Point defects in crystals that contain nitrogen: density of states near the Fermi level and distance to the site's neighbours

All the values in the table below come from calculations, not measurements: r2SCAN in VASP was used to work out the density of states near the Fermi level and distance to the site's neighbours of 10 point defects in crystals that contain nitrogen.

```json
[
  {"crystal": "Zr2TaNbN4", "crystal structure": "Pmm2", "defect": "Sb-doped, cell of 32 atoms", "DOS within 0.4 eV of the Fermi level (states/eV per atom)": 0.335, "mean distance to neighbours (Å)": 2.3711},
  {"crystal": "Nb4CN", "crystal structure": "P2_1/m", "defect": "12.5% Hf", "DOS within 0.4 eV of the Fermi level (states/eV per atom)": 0.385, "mean distance to neighbours (Å)": 2.2485},
  {"crystal": "Al2AsN", "crystal structure": "Cm", "defect": "Ga-doped, cell of 32 atoms", "DOS within 0.4 eV of the Fermi level (states/eV per atom)": 0.037, "mean distance to neighbours (Å)": 1.9923},
  {"crystal": "ZrN", "crystal structure": "NiAs type", "defect": "12.5% Hf", "DOS within 0.4 eV of the Fermi level (states/eV per atom)": 0.257, "mean distance to neighbours (Å)": 2.2658},
  {"crystal": "NbN", "crystal structure": "WC type", "defect": "5.56% Zn", "DOS within 0.4 eV of the Fermi level (states/eV per atom)": 0.216, "mean distance to neighbours (Å)": 2.3066},
  {"crystal": "Ga6PN5", "crystal structure": "P3m1", "defect": "6.67% O", "DOS within 0.4 eV of the Fermi level (states/eV per atom)": 0.080, "mean distance to neighbours (Å)": 2.0680},
  {"crystal": "TiTaCN", "crystal structure": "R3m", "defect": "25% O", "DOS within 0.4 eV of the Fermi level (states/eV per atom)": 0.300, "mean distance to neighbours (Å)": 2.3013},
  {"crystal": "HfTiCN", "crystal structure": "R3m", "defect": "Ta-doped, cell of 28 atoms", "DOS within 0.4 eV of the Fermi level (states/eV per atom)": 0.288, "mean distance to neighbours (Å)": 2.2190},
  {"crystal": "W3Mo5N8", "crystal structure": "P-6m2", "defect": "12.5% P", "DOS within 0.4 eV of the Fermi level (states/eV per atom)": 0.403, "mean distance to neighbours (Å)": 2.4409},
  {"crystal": "ZrHfTiN3", "crystal structure": "P3m1", "defect": "16.7% P", "DOS within 0.4 eV of the Fermi level (states/eV per atom)": 0.345, "mean distance to neighbours (Å)": 2.6008}
]
```

The density of states near the Fermi level ranges from 0.037 states/eV per atom for Ga-doped Al2AsN up to 0.403 states/eV per atom for W3Mo5N8 with 12.5% P. The distance to the site's neighbours and the density of states near the Fermi level tend to rise together in this table, although not without exception. Compared with Nb4CN with 12.5% Hf, NbN with 5.56% Zn has the larger distance to the site's neighbours (2.3066 Å against 2.2485 Å), yet its density of states near the Fermi level of 0.216 states/eV per atom is lower than the 0.385 states/eV per atom of Nb4CN with 12.5% Hf.